# A table of mean nearest-neighbour distance, density of states near the Fermi level and formation energy for crystals of space group P-6m2 that contain tin

The values in the following table, the mean nearest-neighbour distance, density of states near the Fermi level and formation energy of 11 crystals of space group P-6m2 that contain tin, were obtained from PBEsol calculations in the unnamed plane-wave code. The column with the mean atomic mass comes from the formula of each crystal, not from the calculations.

```
crystal	mean nearest-neighbour distance (Å)	DOS within 0.2 eV of the Fermi level (states/eV per atom)	formation energy (eV/atom)	mean atomic mass (u)
In2CuSnO6	2.010	0.2	-1.2864	50.79
Be3Sn	2.392	0.5	0.7327	36.44
Mn6GaSn	2.472	1.4	0.0860	64.76
V3Fe3Sn2	2.526	0.8	-0.0202	69.72
Nb2GeSn	2.547	0.9	1.0409	94.29
Ta2GeSn	2.589	1.0	1.2316	138.31
Fe3Mo3Sn2	2.592	0.6	0.1480	86.60
InCu6Sn	2.594	0.3	-0.0143	76.85
CuAuSn2	2.636	0.3	-0.1469	124.48
InAu6Sn	2.893	0.3	-0.0885	176.92
InAg6Sn	2.911	0.3	-0.0562	110.09
```

The density of states near the Fermi level and the formation energy largely go together: a higher density of states near the Fermi level usually comes with a higher formation energy. Mn6GaSn and Be3Sn provide a counterexample. The density of states near the Fermi level of Mn6GaSn is higher (1.4 states/eV per atom against 0.5 states/eV per atom), but the formation energy of Mn6GaSn is lower (0.0860 eV/atom against 0.7327 eV/atom). Among these crystals, In2CuSnO6 has the lowest formation energy, −1.2864 eV/atom, and Ta2GeSn the highest, 1.2316 eV/atom.